In the table that follows, each of 16 crystals of space group Immm that contain nitrogen is listed with its minimum optical phonon frequency, lattice parameter b and lattice parameter a, as calculated in UPET 0.3.1 with PET-MAD-S 1.6.

```
crystal,min. optical phonon at Γ (cm⁻¹),b (Å),a (Å)
Hf3Si4N7,-581.92,4.4743,2.78
Sc2InB2N5,-614.09,4.5624,2.85
Ti4VN5,-96.39,4.2162,2.98
HfTi2V2N5,66.05,4.2659,3.01
ZrMo4N5,-247.14,4.2431,3.02
ZrTi4N5,153.09,4.3358,3.05
TiNb4N5,-34.12,4.3452,3.06
Nb4MoN5,-282.25,4.3395,3.08
ZrTi2N3,183.09,4.3936,3.08
Y2Al3N5,-280.98,4.6190,3.09
HfNb4N5,-85.03,4.3871,3.13
Y2Ga3N5,-286.88,4.6837,3.16
Sc6InN7,111.60,4.5093,3.19
YSc2N3,183.18,4.6535,3.27
Y2Sc2InN5,92.23,4.7060,3.32
Y2In3N5,94.35,4.8082,3.36
```

- If we order the crystals by lattice parameter a, the lattice parameter b mostly increases along the list, so a larger lattice parameter a tends to come with a larger lattice parameter b.
- Nb4MoN5 and Sc2InB2N5 go against this tendency. Nb4MoN5 has the larger lattice parameter a (3.08 Å against 2.85 Å), yet its lattice parameter b is smaller: 4.3395 Å against 4.5624 Å.
- The same kind of reversal occurs for ZrTi4N5 relative to Hf3Si4N7. Here ZrTi4N5 is the crystal with the larger lattice parameter a, 3.05 Å as opposed to 2.78 Å, while its lattice parameter b turns out to be smaller than that of Hf3Si4N7 (4.3358 Å against 4.4743 Å).
- The lattice parameter b ranges from 4.2162 Å for Ti4VN5 up to 4.8082 Å for Y2In3N5.

In the table of phonon frequencies, a negative entry should not be read as a frequency below zero. It is the usual way of writing an imaginary frequency, and an imaginary frequency tells us that the structure is not stable in this form.